### Computed density, band gap and volume per atom, crystals that contain potassium

Calculated values of density, band gap and volume per atom follow for 10 crystals that contain potassium. Method: PBE+D3(BJ). Program: VASP 6.6.1. The column of mean atomic mass needs no calculation, only the formula.

```
crystal,mean atomic mass (u),density (g/cm³),band gap (eV),volume per atom (Å³)
KP2 (CdI2 type),33.7,2.4,0.00,23.3
K16Na (Pmm2),38.2,0.9,0.00,67.3
KGe2 (Cmmm),61.5,3.7,0.00,27.6
KGe2 (P4/mmm),61.5,2.8,0.00,36.0
KS8 (Pmmm),32.8,2.1,0.00,26.3
KI (CsCl type),83.0,3.6,3.43,38.0
KI (NiAs type),83.0,3.2,3.92,43.2
KI (rock salt),83.0,3.2,4.03,42.9
KCl (rock salt),37.3,2.0,5.20,30.8
KF (rock salt),29.0,2.5,6.16,19.1
```

The density and the band gap appear unrelated across this table. Among the crystals, the 3 that contain iodine average 3.79 eV in band gap. The others average 1.62 eV.